## Crystals of space group Amm2: minimum direct gap and effective hole mass

Each row is one of 6 crystals of space group Amm2. The columns give the minimum direct gap and effective hole mass. These are calculated values, obtained with GLLB-SC in GPAW 26.7.0. The structures used here come from an earlier relaxation with rev-vdW-DF2.

<table>
<tr><th>crystal</th><th>minimum direct gap (eV)</th><th>hole mass (mₑ)</th></tr>
<tr><td>In2BrCl</td><td>2.276</td><td>0.4</td></tr>
<tr><td>HgPI2N</td><td>1.976</td><td>0.8</td></tr>
<tr><td>MoSiH4N2</td><td>2.991</td><td>1.1</td></tr>
<tr><td>MoSiBr4N2</td><td>3.030</td><td>1.2</td></tr>
<tr><td>AlBN2</td><td>5.454</td><td>1.5</td></tr>
<tr><td>MoSiN2Cl4</td><td>3.237</td><td>1.7</td></tr>
</table>

As a rule of thumb, a larger effective hole mass comes with a larger minimum direct gap in this table. Some crystals do not follow it. Compare HgPI2N and In2BrCl. HgPI2N has the larger effective hole mass, 0.8 mₑ against 0.4 mₑ. But its minimum direct gap is smaller, 1.976 eV against 2.276 eV. Of the crystals listed, 3 contain molybdenum. On average their effective hole mass is 1.3 mₑ. The other crystals average 0.9 mₑ.